**The volume per atom and transverse speed of sound of crystals of space group C2/m from calculation**

The calculations used PET-OMat-S as implemented in UPET 0.3.1. They were carried out for 12 crystals of space group C2/m. The table gives the resulting volume per atom and transverse speed of sound.

```
crystal     volume per atom (Å³)  transverse speed of sound (km/s)
Co3Ni2                     10.80                             3.252
Y3Al4N7                    11.57                             4.440
AgHgPd2                    17.31                             1.638
YGaInAs3                   23.14                             1.876
Ni2Pt2W                    13.72                             2.365
V3CrO8                     10.29                             4.808
Pb7TeSe6                   30.76                             1.667
TaNb3C4                    11.38                             4.178
TiMo6                      15.78                             3.059
CoNi2IrSi8                 13.74                             2.627
CoNi4                      10.77                             3.289
Sc5In2N7                   11.95                             4.650
```

The largest volume per atom in the table belongs to Pb7TeSe6, with 30.76 Å³. The smallest belongs to V3CrO8, with 10.29 Å³. The table shows a tendency. A larger volume per atom usually comes with a lower transverse speed of sound. Sc5In2N7 and Co3Ni2 go against this tendency. Sc5In2N7 has the larger volume per atom, 11.95 Å³ against 10.80 Å³. Yet its transverse speed of sound is higher, 4.650 km/s against 3.252 km/s.